### Calculated distance to the site's neighbours, substitution energy and change in volume per atom of bismuth-doped crystals

For 18 bismuth-doped crystals, the distance to the site's neighbours, substitution energy and change in volume per atom were calculated with SevenNet-l3i5 in SevenNet, and the results are collected in the following table.

```
crystal     crystal structure                                                                defect  mean distance to neighbours (Å)  substitution energy (eV)  change in volume (%)
MgO                 rock salt                                            Bi-doped, cell of 32 atoms                             2.38                     8.288                  8.22
Sr3ZrTi2O9              P-3m1                                            Bi-doped, cell of 45 atoms                             2.22                     7.607                  3.89
ZrHfO4                  P-4m2                                            Bi-doped, cell of 24 atoms                             2.23                     7.433                  2.33
Ta2NbWC4                 P3m1                                            Bi-doped, cell of 32 atoms                             2.45                     6.522                  2.60
SiC               zinc blende                                            Bi-doped, cell of 32 atoms                             2.22                     5.019                  4.17
TiMoN2                    P-6                                            Bi-doped, cell of 36 atoms                             2.40                     4.304                  4.39
W2MoSi6                  C2/m                                            Bi-doped, cell of 45 atoms                             2.75                     4.032                  2.28
W2B                    I4/mcm                                            Bi-doped, cell of 24 atoms                             2.88                     3.702                  2.48
Si                    diamond                                            Bi-doped, cell of 32 atoms                             2.66                     1.774                  2.64
MgTe                 wurtzite  Bi-doped, −0.5% biaxial strain in the (0001) plane, cell of 36 atoms                             2.86                     1.746                  0.48
Si7Ge3                     Cm                                            Bi-doped, cell of 30 atoms                             2.67                     1.478                  2.43
CdHgTeSe                  R3m                                            Bi-doped, cell of 28 atoms                             2.89                     1.315                  1.68
Cd3Hg2Te5                 R3m                                            Bi-doped, cell of 30 atoms                             3.06                     1.218                  1.38
SiGe                    P-6m2  Bi-doped, +0.8% biaxial strain in the (0001) plane, cell of 36 atoms                             2.68                     1.203                  1.21
ZnCdTe2                  P3m1                                            Bi-doped, cell of 36 atoms                             3.02                     1.194                  0.90
Cd6SeS5                  P3m1                                            Bi-doped, cell of 36 atoms                             2.81                     1.166                  1.27
Ge                      Pm-3m                                            Bi-doped, cell of 32 atoms                             2.91                     0.476                  3.37
Cu3SbS4                 I-42m                                            Bi-doped, cell of 32 atoms                             2.61                     0.166                  0.93
```

As a rule, though not without exceptions, the crystals with the higher substitution energies are those with the smaller distances to the site's neighbours. An exception is provided by Bi-doped W2B and Bi-doped Cu3SbS4. The substitution energy is higher for Bi-doped W2B, at 3.702 eV compared with 0.166 eV, yet the distance to the site's neighbours of Bi-doped W2B is larger, at 2.88 Å compared with 2.61 Å. The defect energies refer to neutral defects, with atoms exchanged with the pure elements.